Below are 11 point defects in crystals that contain silicon with their outward shift of the neighbours, defect formation energy, maximum gap near the Fermi level and maximum shift of a host atom. The values were calculated with PBEsol, using the unnamed plane-wave code.

```json
[
  {"crystal": "Si2GeSnO8", "crystal structure": "P1", "defect": "O vacancy (site 6 of 8), cell of 23 atoms", "mean outward shift of neighbours (Å)": -0.30, "defect formation energy (eV)": 3.9, "max. gap near the Fermi level (eV)": 3.211, "max. shift of a host atom (Å)": 0.623},
  {"crystal": "Lu2Si2O7", "crystal structure": "P4_12_12", "defect": "O vacancy (site 2 of 4), cell of 43 atoms", "mean outward shift of neighbours (Å)": -0.22, "defect formation energy (eV)": 6.1, "max. gap near the Fermi level (eV)": 2.945, "max. shift of a host atom (Å)": 0.238},
  {"crystal": "ThSiO4", "crystal structure": "I4_1/amd", "defect": "O vacancy, cell of 35 atoms", "mean outward shift of neighbours (Å)": -0.19, "defect formation energy (eV)": 6.0, "max. gap near the Fermi level (eV)": 2.851, "max. shift of a host atom (Å)": 0.204},
  {"crystal": "SiCO4", "crystal structure": "P2", "defect": "O vacancy (site 3 of 6), cell of 35 atoms", "mean outward shift of neighbours (Å)": -0.19, "defect formation energy (eV)": 5.0, "max. gap near the Fermi level (eV)": 3.678, "max. shift of a host atom (Å)": 0.363},
  {"crystal": "Si3Ge3N8", "crystal structure": "Cc", "defect": "N-on-Si antisite (site 1 of 3), cell of 28 atoms", "mean outward shift of neighbours (Å)": -0.13, "defect formation energy (eV)": 8.9, "max. gap near the Fermi level (eV)": 0.954, "max. shift of a host atom (Å)": 0.630},
  {"crystal": "Al2Ga2SiO8", "crystal structure": "C2/m", "defect": "O vacancy (next to 1 Al and 2 Si), cell of 38 atoms", "mean outward shift of neighbours (Å)": -0.06, "defect formation energy (eV)": 6.0, "max. gap near the Fermi level (eV)": 2.558, "max. shift of a host atom (Å)": 0.285},
  {"crystal": "Ti2Pt2SiGe", "crystal structure": "R3m", "defect": "Ge-on-Ti antisite (site 1 of 2), cell of 24 atoms", "mean outward shift of neighbours (Å)": -0.02, "defect formation energy (eV)": 2.2, "max. gap near the Fermi level (eV)": 0.346, "max. shift of a host atom (Å)": 0.039},
  {"crystal": "SiGe", "crystal structure": "C2/c", "defect": "Ge-on-Si antisite, cell of 64 atoms", "mean outward shift of neighbours (Å)": 0.04, "defect formation energy (eV)": 0.0, "max. gap near the Fermi level (eV)": 0.427, "max. shift of a host atom (Å)": 0.039},
  {"crystal": "Si5GeN8", "crystal structure": "I-4", "defect": "Ge-on-Si antisite (site 1 of 2), cell of 56 atoms", "mean outward shift of neighbours (Å)": 0.09, "defect formation energy (eV)": 2.5, "max. gap near the Fermi level (eV)": 3.565, "max. shift of a host atom (Å)": 0.091},
  {"crystal": "MgSiO3", "crystal structure": "R3c", "defect": "Mg vacancy, cell of 39 atoms", "mean outward shift of neighbours (Å)": 0.09, "defect formation energy (eV)": 8.3, "max. gap near the Fermi level (eV)": 5.202, "max. shift of a host atom (Å)": 0.123},
  {"crystal": "SiC", "crystal structure": "wurtzite", "defect": "Si vacancy, cell of 47 atoms", "mean outward shift of neighbours (Å)": 0.15, "defect formation energy (eV)": 8.3, "max. gap near the Fermi level (eV)": 1.412, "max. shift of a host atom (Å)": 0.166}
]
```

The maximum shift of a host atom and the outward shift of the neighbours mostly run opposite: where the maximum shift of a host atom is larger, the outward shift of the neighbours tends to be smaller. Compare the Si vacancy in SiC with the Ge-on-Ti antisite in Ti2Pt2SiGe: maximum shift of a host atom 0.166 Å against 0.039 Å, outward shift of the neighbours 0.15 Å against −0.02 Å. The maximum shift of a host atom of the Si vacancy in SiC is larger, and still its outward shift of the neighbours is larger. Likewise, the maximum shift of a host atom of the N-on-Si antisite in Si3Ge3N8 is larger than that of the O vacancy in Lu2Si2O7 (0.630 Å and 0.238 Å), yet its outward shift of the neighbours is larger, with −0.13 Å for the N-on-Si antisite in Si3Ge3N8 and −0.22 Å for the O vacancy in Lu2Si2O7.

All defects here are neutral. Their energies refer to atoms exchanged with the pure elements.